Values of volume per atom, maximum zone-centre phonon frequency without LO shift, minimum optical phonon frequency and density are given for 6 crystals that contain lanthanum. All were calculated with LDA in Quantum ESPRESSO.

```
crystal,structure,volume per atom (Å³),"max. phonon at Γ, no LO shift (cm⁻¹)",min. optical phonon at Γ (cm⁻¹),density (g/cm³)
LaAlH6,R-3m,9.17,1635,-236,3.9
LaSc3B,Pm-3m,21.32,444,41,4.4
LaSc3C,Pm-3m,19.72,397,86,4.8
LaSc3N,Pm-3m,18.73,336,112,5.1
LaScO3,P3m1,13.15,594,140,5.9
LaY,WC type,31.42,104,50,6.0
```

Of all entries, LaY has the highest density, 6.0 g/cm³, and LaAlH6 the lowest density, 3.9 g/cm³. Crystals with a higher minimum optical phonon frequency tend to have a higher density. The tendency does not hold in every case. Compare LaSc3N and LaY: the former has the higher minimum optical phonon frequency (112 cm⁻¹ against 50 cm⁻¹), but its density is lower (5.1 g/cm³ against 6.0 g/cm³). Negative entries in the phonon table denote imaginary frequencies. Their presence indicates that the structure is not stable in this form.